Calculated mean nearest-neighbour distance and density of crystals that contain selenium

For 13 crystals that contain selenium, the table gives the mean nearest-neighbour distance and density as calculated with rev-vdW-DF2 in Quantum ESPRESSO. The mean atomic mass follows from the formula and is not a calculated result.

| crystal | mean nearest-neighbour distance (Å) | mean atomic mass (u) | density (g/cm³) |
|---|---|---|---|
| SiSe2 (Ibam) | 2.2997 | 62 | 3.72 |
| GaSe (R-3m) | 2.4633 | 74 | 4.94 |
| GaIn5Se4S2 (Cm) | 2.5753 | 85 | 5.06 |
| ZrTi3Se8 (P-3m1) | 2.5762 | 72 | 5.35 |
| GeSnSe2 (P4mm) | 2.7440 | 87 | 5.60 |
| Ge2TeSe (Pmc2_1) | 2.6361 | 88 | 5.61 |
| ZrSn2Se6 (C2/m) | 2.7162 | 89 | 5.64 |
| Cd4SnSeS4 (R3m) | 2.7558 | 78 | 5.98 |
| Mo2Te3Se (P-6m2) | 2.6909 | 109 | 7.45 |
| PdPtSe4 (P2_1/c) | 2.4435 | 103 | 7.63 |
| RuSe2 (Pa-3) | 2.4797 | 86 | 8.11 |
| PbSe (Cmcm) | 2.8405 | 143 | 8.27 |
| Ta3WTe2Se6 (P3m1) | 2.6233 | 121 | 8.75 |

A higher density mostly goes with a higher mean atomic mass. Cd4SnSeS4 runs against this tendency: its density is higher than that of GeSnSe2 (5.98 g/cm³ vs. 5.60 g/cm³), but its mean atomic mass is lower (78 u vs. 87 u). The lower density of GeSnSe2 relative to Cd4SnSeS4, despite heavier atoms, follows from its larger volume per atom: 25.9 Å³ for GeSnSe2 and 21.5 Å³ for Cd4SnSeS4.